Data: ionisation energy and electron affinity of 8 films that contain sulfur, each value calculated in VASP 6.6.1 with PBEsol+D3(BJ). The crystal structures had been relaxed with PBE beforehand.

| crystal | crystal structure | film | ionisation energy (eV) | electron affinity (eV) |
|---|---|---|---|---|
| Ga2SeS2(100) | Imm2 | 5.6 Å | 5.936 | 4.28 |
| ZnS(10-10) | wurtzite | 6.7 Å | 6.043 | 3.75 |
| K2Ge2CS(11-20) | P3m1 | 7.0 Å | 1.605 | 1.27 |
| Al2CS(11-20) | R3m | 5.2 Å | 4.459 | 4.41 |
| CdZnS2(11-20) | R3m | 4.0 Å | 6.132 | 3.77 |
| Cd2SeS(11-20) | P3m1 | 6.4 Å | 5.978 | 4.16 |
| Mg6Te2SeS3(10-10) | P31m | 6.4 Å | 5.890 | 3.29 |
| Zn2SeS(10-10) | P6_3mc | 10.3 Å | 5.609 | 4.09 |

The highest ionisation energy belongs to CdZnS2(11-20) (6.132 eV), the lowest ionisation energy to K2Ge2CS(11-20) (1.605 eV). The electron affinity does not follow the ionisation energy in any evident way in this table.